### Calculated density of states near the Fermi level, formation energy and volume per atom of crystals of space group Pmm2 that contain nitrogen

The table below gives calculated values of the density of states near the Fermi level, formation energy and volume per atom for 12 crystals of space group Pmm2 that contain nitrogen. All calculations used PBEsol as implemented in VASP.

| crystal | DOS within 0.2 eV of the Fermi level (states/eV per atom) | formation energy (eV/atom) | volume per atom (Å³) |
|---|---|---|---|
| NbVN2 | 0.136 | −1.32 | 9.55 |
| HfNb2MoN4 | 0.186 | −1.31 | 10.46 |
| AlBAsN | 0.201 | −0.30 | 12.12 |
| InBSbN | 0.253 | −0.02 | 17.77 |
| Al4As3N | 0.046 | −0.51 | 18.97 |
| GaBAsN | 0.363 | −0.12 | 13.41 |
| Zr2TaNbN4 | 0.322 | −1.62 | 11.06 |
| VCr2MoN4 | 0.522 | −0.86 | 8.50 |
| ZrTiMo2N4 | 0.517 | −1.13 | 10.21 |
| AlGa3Bi3N | 0.464 | 0.09 | 24.77 |
| AlIn3SbN3 | 0.144 | 0.00 | 17.83 |
| ZrNbN2 | 0.523 | −1.44 | 11.32 |

Of all entries, AlGa3Bi3N has the largest volume per atom (24.77 Å³) and VCr2MoN4 the smallest (8.50 Å³). Crystals with a higher formation energy tend to have a larger volume per atom as well. One departure from this trend involves VCr2MoN4 and Zr2TaNbN4: although the formation energy of VCr2MoN4 is higher (−0.86 eV/atom versus −1.62 eV/atom), its volume per atom, 8.50 Å³, is smaller than that of Zr2TaNbN4, 11.06 Å³.